# Crystals that contain lithium: calculated band gap, density and mean nearest-neighbour distance

For this exercise we took 11 crystals that contain lithium and calculated their band gap, density and mean nearest-neighbour distance with PBEsol, using VASP. The results are in the table. We did not calculate the mean atomic mass. It came straight from the formula of each crystal.

```
crystal	structure	mean atomic mass (u)	band gap (eV)	density (g/cm³)	mean nearest-neighbour distance (Å)
LiTl	CsCl type	105.7	0.0	8.8	2.9603
Li2CdSb	Heusler	62.0	0.0	5.5	2.9008
Li9Bi2Sb	Immm	50.2	0.5	4.7	2.8341
Li2HgPbTe4	I-42m	116.5	0.0	5.9	2.7291
LiHfGe	I4/mmm	86.0	0.0	8.5	2.6817
LiCuBr2	Pmn2_1	57.6	1.4	4.2	2.4417
Li2Zn2PN	R3m	31.6	0.0	4.2	2.1732
LiScPb2O6	P-31m	56.2	1.5	7.4	2.0856
Li2TiCoO4	P2/m	23.1	0.0	4.5	1.9805
LiZnF3	Pnma	25.9	4.0	4.2	1.9487
NaLi2O3	Amm2	14.1	1.9	2.3	1.8114
```

As a rule, a higher mean atomic mass went along with a larger mean nearest-neighbour distance in this table. The rule was a tendency, and it had exceptions. The trend did not hold for every pair. Li2HgPbTe4 had the higher mean atomic mass (116.5 u against 62.0 u), yet its mean nearest-neighbour distance (2.7291 Å) was smaller than that of Li2CdSb (2.9008 Å). The tendency did not hold for LiHfGe and Li9Bi2Sb either. Although LiHfGe had a higher mean atomic mass (86.0 u, compared with 50.2 u for Li9Bi2Sb), its mean nearest-neighbour distance (2.6817 Å) was smaller than that of Li9Bi2Sb (2.8341 Å). The mean nearest-neighbour distance was largest for LiTl at 2.9603 Å and smallest for NaLi2O3 at 1.8114 Å.